### Calculated band gaps of crystals that contain germanium

The table below lists the band gaps of 9 crystals that contain germanium, calculated with r2SCAN in GPAW. The geometries come from an earlier relaxation with rev-vdW-DF2. Unlike the other columns, the mean atomic mass is derived from the formula rather than from the calculations.

\begin{tabular}{lrr}
\hline
crystal & mean atomic mass (u) & band gap (eV) \\
\hline
Ge8Te2Se5S (Pm) & 78.9 & 0.55 \\
Ge2Pb5C3 (P3m1) & 121.7 & 0.00 \\
YGe2SbTe5 (P3m1) & 110.4 & 0.50 \\
GeF2 (Pnma) & 36.9 & 4.53 \\
GeSe (R3m) & 75.8 & 0.51 \\
GeS (Cmcm) & 52.3 & 0.55 \\
Ge5SnC2 (P3m1) & 63.2 & 0.00 \\
Ge2As2Te5 (P-3m1) & 103.7 & 0.27 \\
ZnGeSn2O4 (Cm) & 54.9 & 1.29 \\
\hline
\end{tabular}

Crystals with a larger band gap generally have a lower mean atomic mass. Against this tendency, the mean atomic mass of YGe2SbTe5 is higher than that of Ge5SnC2, 110.4 u as opposed to 63.2 u, even though YGe2SbTe5 has the larger band gap of the two (0.50 eV as opposed to 0.00 eV).